**Calculated maximum shift of a host atom, defect formation energy and outward shift of the neighbours of point defects in crystals that contain antimony**

The table below gives maximum shift of a host atom, defect formation energy and outward shift of the neighbours for 7 point defects in crystals that contain antimony, calculated with PBE using VASP 6.6.1.

| crystal | crystal structure | defect | max. shift of a host atom (Å) | defect formation energy (eV) | mean outward shift of neighbours (Å) |
|---|---|---|---|---|---|
| In2SbP | P3m1 | In vacancy (next to 3 P and 1 Sb), cell of 35 atoms | 0.5 | 2.5 | −0.20 |
| AlSb | wurtzite | Al-on-Sb antisite, +1% biaxial strain in the (0001) plane, cell of 36 atoms | 0.1 | 2.0 | −0.08 |
| VSbC2 | R3m | Sb-on-V antisite, cell of 28 atoms | 0.2 | 1.9 | 0.18 |
| CoSb3 | Im-3 | Co vacancy, cell of 31 atoms | 0.1 | 1.5 | −0.03 |
| Sb2As2Te3Se3 | – | As-on-Se antisite (next to 1 Sb), sheet, cell of 30 atoms | 0.2 | 1.1 | 0.01 |
| SrCuSb | P6_3/mmc | Sb-on-Cu antisite, cell of 24 atoms | 0.3 | 1.0 | 0.33 |
| AlInSbAs | Pmm2 | In-on-Al antisite, cell of 32 atoms | 0.1 | 0.3 | 0.14 |

Of the crystals listed, the In vacancy in In2SbP has the highest defect formation energy (2.5 eV) and the In-on-Al antisite in AlInSbAs the lowest (0.3 eV). Across the table, a higher defect formation energy tends to go with a smaller outward shift of the neighbours. The Sb-on-V antisite in VSbC2 and the As-on-Se antisite in Sb2As2Te3Se3 are an example where the tendency fails: the defect formation energy of the Sb-on-V antisite in VSbC2 is higher (1.9 eV against 1.1 eV), and still its outward shift of the neighbours, 0.18 Å, is larger than the 0.01 Å found for the As-on-Se antisite in Sb2As2Te3Se3.